Crystals of space group R-3m that contain sulfur and their computed band gap and lattice parameter a

The table below lists band gap and lattice parameter a for 8 crystals of space group R-3m that contain sulfur, all calculated with revTPSS in VASP.

```
crystal  band gap (eV)   a (Å)
Cd2SeS            0.00  3.9355
NaTiS2            0.00  3.5065
NaBiS2            1.58  4.0318
CsLuS2            1.82  3.8709
LuAgS2            1.82  3.8560
KLuS2             2.09  3.8372
Mg2SeS            2.24  3.7796
NaLaS2            2.59  4.2222
```

At one end of the lattice parameter a range we find NaLaS2 with 4.2222 Å, and at the other end NaTiS2 with 3.5065 Å. There is no obvious pattern linking the band gap to the lattice parameter a in these results.